## Lattice parameter b and lattice parameter a of crystals of space group P2_1 that contain ruthenium, calculated values

The table below gives the lattice parameter b and lattice parameter a of 9 crystals of space group P2_1 that contain ruthenium, as calculated with PET-OMat-S in UPET.

| crystal | b (Å) | a (Å) |
|---|---|---|
| Al2CoRu | 4.743 | 4.72 |
| GaRu2P | 4.815 | 4.78 |
| PdRuSi2 | 4.746 | 4.78 |
| IrRuSiGe | 4.904 | 4.81 |
| PdRuGe2 | 4.917 | 4.95 |
| RuMoGe2 | 4.881 | 4.96 |
| GaRu2Bi | 5.193 | 5.14 |
| Ru2TeSe3 | 6.124 | 6.12 |
| Ru2Sb2TeS | 6.404 | 6.48 |

- The largest lattice parameter a in the table belongs to Ru2Sb2TeS (6.48 Å). The smallest is that of Al2CoRu (4.72 Å).
- A tendency is apparent: the lattice parameter a is mostly larger in those crystals where the lattice parameter b is larger.
- The tendency does not hold for IrRuSiGe and RuMoGe2. With a lattice parameter b of 4.904 Å, IrRuSiGe lies above RuMoGe2 at 4.881 Å, yet the lattice parameter a of IrRuSiGe is smaller, with 4.81 Å against 4.96 Å.